**Crystals of three elements: minimum direct gaps**

We calculated the minimum direct gaps of 9 crystals of three elements. The method was AM05, and the program was VASP. The structures used here come from an earlier relaxation with PBE. Unlike the other columns, the mean atomic mass follows directly from the formula.

| crystal | structure | mean atomic mass (u) | minimum direct gap (eV) |
|---|---|---|---|
| Na2WSe4 | P-62m | 77.96 | 0.25 |
| MgCd2O3 | P3m1 | 49.52 | 0.32 |
| NaBiS2 | Fdd2 | 74.02 | 1.32 |
| Sc4In3N7 | R-3m | 44.45 | 1.55 |
| ScTaO4 | P-4m2 | 48.32 | 2.81 |
| TaNbO5 | Cm | 50.55 | 2.87 |
| MgSeO4 | Cmcm | 27.88 | 3.10 |
| MgGeO3 | R-3 | 28.99 | 3.83 |
| MgSiO3 | R-3 | 20.08 | 5.85 |

In most cases, a crystal with a larger minimum direct gap has a lower mean atomic mass. This is a tendency, not a law. Among the departures from this tendency is TaNbO5. Its minimum direct gap of 2.87 eV exceeds the 1.55 eV of Sc4In3N7, whereas its mean atomic mass (50.55 u) is higher than the 44.45 u found for Sc4In3N7. Split the table in two. The 6 crystals that contain oxygen have a mean minimum direct gap of 3.13 eV. The remaining ones average 1.04 eV. The minimum direct gap is largest for MgSiO3 (5.85 eV) and smallest for Na2WSe4 (0.25 eV).